A table of density and mean nearest-neighbour distance for crystals of space group I-42d

To get a feel for how such data can be read, we start from a table of 6 crystals of space group I-42d. Their density and mean nearest-neighbour distance were calculated with revPBE in SIESTA 5.4.2. The mean atomic mass in the table is not a result of the calculations. It follows directly from the chemical formula.

```
crystal	mean atomic mass (u)	density (g/cm³)	mean nearest-neighbour distance (Å)
ZnSnAs2	83.48	5.0	2.59
CuInS2	60.62	4.4	2.42
ZnSiP2	38.85	3.2	2.32
SiS2	30.74	2.1	2.18
MgSiN2	20.10	3.0	1.86
SiO2	20.03	2.3	1.64
```

Every crystal holds the same place in the ranking by mean atomic mass as in the ranking by mean nearest-neighbour distance. If we sort the table by mean nearest-neighbour distance, ZnSnAs2 comes out on top with 2.59 Å, and SiO2 sits at the bottom with 1.64 Å.